Computed density, lattice parameter c, volume per atom and lattice parameter b of crystals of space group Cmme

In this experiment 6 crystals of space group Cmme were calculated with PBEsol in CP2K, and their density, lattice parameter c, volume per atom and lattice parameter b are set out below.

| crystal | density (g/cm³) | c (Å) | volume per atom (Å³) | b (Å) |
|---|---|---|---|---|
| TaW | 18.28 | 9.0327 | 16.569 | 4.5856 |
| WMo | 14.91 | 8.8872 | 15.581 | 4.4586 |
| AgW | 14.89 | 9.3146 | 16.269 | 4.4532 |
| CuW | 14.80 | 8.2580 | 13.878 | 4.2007 |
| NbW | 13.87 | 9.1381 | 16.564 | 4.5342 |
| AlW | 11.22 | 8.8743 | 15.607 | 4.4157 |

The lattice parameter c ranges from 8.2580 Å for CuW to 9.3146 Å for AgW. The volume per atom and the lattice parameter c broadly go together: crystals whose volume per atom is larger mostly have a larger lattice parameter c. The tendency fails for TaW relative to AgW: the volume per atom is larger for TaW (16.569 Å³, as against 16.269 Å³), whereas the lattice parameter c is smaller (9.0327 Å, as against 9.3146 Å).